Calculated values of volume per atom, Debye temperature and density for crystals that contain bismuth

The volume per atom, Debye temperature and density of 7 crystals that contain bismuth were computed at the PET-OMAD-S level with UPET 0.3.1. The table below gives the results. The mean atomic masses were derived from the formulas alone.

```json
[
  {"crystal": "CdSnBiAs (R3m)", "volume per atom (Å³)": 32.22, "elastic Debye temperature (K)": 141.20, "mean atomic mass (u)": 129, "density (g/cm³)": 6.64},
  {"crystal": "K2AuBi (Cmcm)", "volume per atom (Å³)": 34.19, "elastic Debye temperature (K)": 109.90, "mean atomic mass (u)": 121, "density (g/cm³)": 5.88},
  {"crystal": "AlGaBiAs (I2_12_12_1)", "volume per atom (Å³)": 26.88, "elastic Debye temperature (K)": 237.75, "mean atomic mass (u)": 95, "density (g/cm³)": 5.88},
  {"crystal": "Sc2BiSbS4 (C2)", "volume per atom (Å³)": 23.36, "elastic Debye temperature (K)": 224.80, "mean atomic mass (u)": 69, "density (g/cm³)": 4.88},
  {"crystal": "Li3Bi (Fm-3m)", "volume per atom (Å³)": 18.38, "elastic Debye temperature (K)": 239.84, "mean atomic mass (u)": 57, "density (g/cm³)": 5.19},
  {"crystal": "V2GaBiO8 (P-1)", "volume per atom (Å³)": 11.40, "elastic Debye temperature (K)": 381.88, "mean atomic mass (u)": 42, "density (g/cm³)": 6.17},
  {"crystal": "Li3BiO4 (Pmn2_1)", "volume per atom (Å³)": 11.93, "elastic Debye temperature (K)": 339.62, "mean atomic mass (u)": 37, "density (g/cm³)": 5.11}
]
```

Of all entries, V2GaBiO8 gave the highest Debye temperature (381.88 K) and K2AuBi the lowest (109.90 K). The volume per atom mostly fell as the Debye temperature rose across the table. AlGaBiAs (Debye temperature 237.75 K, volume per atom 26.88 Å³) and Sc2BiSbS4 (Debye temperature 224.80 K, volume per atom 23.36 Å³) did not fit: the crystal with the higher Debye temperature had the larger volume per atom.